Here we gather the calculated distance to the site's neighbours, substitution energy and maximum gap near the Fermi level of 10 ruthenium-doped crystals. Every value was obtained with r2SCAN using the unnamed plane-wave code.

| crystal | crystal structure | defect | mean distance to neighbours (Å) | substitution energy (eV) | max. gap near the Fermi level (eV) |
|---|---|---|---|---|---|
| Ta2O5 | Cmmm | Ru-doped, cell of 28 atoms | 1.9448 | 8.0 | 0.9 |
| LaNbO4 | I4_1/a | Ru-doped, cell of 48 atoms | 1.8321 | 8.0 | 1.5 |
| Ta3N5 | Cmcm | Ru-doped, cell of 48 atoms | 2.0636 | 6.0 | 0.6 |
| LiTaO3 | R3c | Ru-doped, cell of 40 atoms | 2.1284 | 5.8 | 2.0 |
| GaN | zinc blende | Ru-doped, cell of 32 atoms | 2.0154 | 4.8 | 1.2 |
| ZnS | P6_3mc | Ru-doped, cell of 32 atoms | 2.3460 | 3.4 | 0.3 |
| PbSe | rock salt | Ru-doped, cell of 54 atoms | 2.6311 | 3.0 | 0.5 |
| Cu2ZnSnS4 | I-42m | Ru-doped, cell of 40 atoms | 2.2572 | 2.8 | 0.3 |
| InAs | zinc blende | Ru-doped, cell of 32 atoms | 2.3800 | 2.2 | 0.3 |
| InP | wurtzite | Ru-doped, cell of 48 atoms | 2.2851 | 1.9 | 0.9 |

Among the crystals in the table, 3 contain oxygen. Their mean maximum gap near the Fermi level is 1.5 eV, whereas the mean for the others is 0.6 eV. The table suggests that the maximum gap near the Fermi level runs against the distance to the site's neighbours, so that a larger distance to the site's neighbours generally goes along with a smaller maximum gap near the Fermi level. Compare Ru-doped LiTaO3 with Ru-doped Ta2O5: Ru-doped LiTaO3 has the larger distance to the site's neighbours, 2.1284 Å against 1.9448 Å, while its maximum gap near the Fermi level of 2.0 eV is larger than the 0.9 eV of Ru-doped Ta2O5. Each defect here is neutral, and its energy is calculated for atoms exchanged with the pure elements.